### Calculated volume per atom and density of crystals that contain gold

The table lists the volume per atom and density of 7 crystals that contain gold, as calculated with PBEsol+D3(BJ) in VASP. The mean atomic mass in the table is not a result of the calculations but follows from the formula.

| crystal | structure | volume per atom (Å³) | mean atomic mass (u) | density (g/cm³) |
|---|---|---|---|---|
| Li3Au | Fm-3m | 13.84 | 54 | 6.5 |
| SrAuSi3 | I4mm | 18.32 | 74 | 6.7 |
| CaAuSi | P-6m2 | 18.92 | 88 | 7.8 |
| In2Au | antifluorite | 22.41 | 142 | 10.5 |
| CdAu | P4_2/ncm | 20.37 | 155 | 12.6 |
| AuW | zinc blende | 23.12 | 190 | 13.7 |
| Hf3Au | Cu3Au type | 18.97 | 183 | 16.0 |

A tendency is seen for the volume per atom to rise with the mean atomic mass: a higher mean atomic mass mostly goes with a larger volume per atom. One exception is given by Hf3Au, whose mean atomic mass (183 u) is higher than that of In2Au (142 u) while its volume per atom (18.97 Å³) is smaller than that of In2Au (22.41 Å³). The volume per atom ranges from 13.84 Å³ for Li3Au to 23.12 Å³ for AuW.